**Debye temperature, formation energy and Young's modulus of crystals of space group Pmm2 that contain palladium**

For 7 crystals of space group Pmm2 that contain palladium, the Debye temperature, formation energy and Young's modulus were calculated with SevenNet-0, using SevenNet 0.13.0. The results are given in the following table.

| crystal | elastic Debye temperature (K) | formation energy (eV/atom) | Young's modulus (GPa) |
|---|---|---|---|
| CoNi2PdSi8 | 258.98 | -0.38 | 49.21 |
| PdPtTeSe | 133.93 | -0.31 | 32.65 |
| NiAu2Pd3Sn2 | 107.66 | -0.28 | 24.08 |
| In2CuAg4Pd | 167.28 | -0.11 | 46.04 |
| Ni2PdPt | 271.07 | -0.04 | 132.84 |
| Fe3Co4Pd4Pt | 303.24 | 0.00 | 132.10 |
| MnCoNiPd | 307.23 | 0.03 | 111.07 |

Of all entries, MnCoNiPd has the highest formation energy (0.03 eV/atom) and CoNi2PdSi8 the lowest (-0.38 eV/atom). In general, the formation energy is higher where the Debye temperature is higher. Against the tendency, CoNi2PdSi8 shows a higher Debye temperature than NiAu2Pd3Sn2 (258.98 K against 107.66 K) together with a lower formation energy (-0.38 eV/atom against -0.28 eV/atom).